Point defects in crystals that contain sulfur, maximum atomic spin moment and gap between filled and empty levels

Here you find 7 point defects in crystals that contain sulfur, each with its maximum atomic spin moment and gap between filled and empty levels. These numbers come from r2SCAN+rVV10 calculations run in VASP. The atomic positions and cell shapes were relaxed with r2SCAN+D3(BJ) first.

| crystal | crystal structure | defect | max. spin moment of an atom (μB) | gap between filled and empty levels (eV) |
|---|---|---|---|---|
| SnS2 | R-3m | Rh-doped, cell of 36 atoms | 0.2 | 0.00 |
| GeS2 | P4_2/nmc | In-doped, cell of 54 atoms | 0.1 | 0.00 |
| WMoSeS3 | P3m1 | Se-on-Mo antisite (next to 6 S), cell of 36 atoms | 0.0 | 0.00 |
| SbSI | Pnma | Sb-on-S antisite, cell of 24 atoms | 0.2 | 0.07 |
| BiSI | Pnma | Bi-on-S antisite, cell of 24 atoms | 0.2 | 0.18 |
| GaS | R-3m | Ge-doped, cell of 28 atoms | 0.2 | 0.20 |
| BiSBr | Pnma | Se-doped, cell of 24 atoms | 0.5 | 0.65 |

In most cases, the crystal with the larger maximum atomic spin moment also has the larger gap between filled and empty levels.